**Films that contain oxygen: calculated electron affinity, band gap and ionisation energy**

The electron affinity, band gap and ionisation energy given below for 11 films that contain oxygen come from calculations with RPBE in SIESTA 5.4.2. We took structures that had already been relaxed with PBEsol.

```
crystal         crystal structure    film  electron affinity (eV)  band gap (eV)  ionisation energy (eV)
GeSnO4(001)                P2_1/c   9.8 Å                    6.36          0.861                    7.23
TiGeO4(100)                  Cmmm   9.6 Å                    6.15          1.103                    7.26
NbVO5(010)                     Cm   7.4 Å                    4.71          1.929                    6.64
TiO2(010)                  P2_1/c   7.3 Å                    3.41          1.929                    5.34
AlGaO3(11-20)                 R3c   4.9 Å                    4.49          2.130                    6.62
Ti3Zn2O8(0001)               R-3m   4.7 Å                    3.56          2.692                    6.25
NbGaO4(010)                  Cmmm   6.7 Å                    4.13          2.873                    7.00
PbSO3(010)                 P2_1/m  10.6 Å                    2.64          3.212                    5.85
Mg5ZnO6(100)                 C2/m  12.7 Å                    1.16          3.566                    4.73
ZrO2(001)                  P2_1/c  10.4 Å                    3.01          3.600                    6.61
LiAlO2(001)              P4_12_12   7.8 Å                    2.27          3.922                    6.19
```

As a rule, though not in every case, the crystals with a larger band gap are those with a smaller electron affinity. NbGaO4(010) and TiO2(010) run against this tendency. Although the band gap of NbGaO4(010) is larger, 2.873 eV as against 1.929 eV, its electron affinity (4.13 eV) is larger than that of TiO2(010) (3.41 eV). At one end of the range sits LiAlO2(001), whose band gap is 3.922 eV, and at the other end sits GeSnO4(001), with 0.861 eV.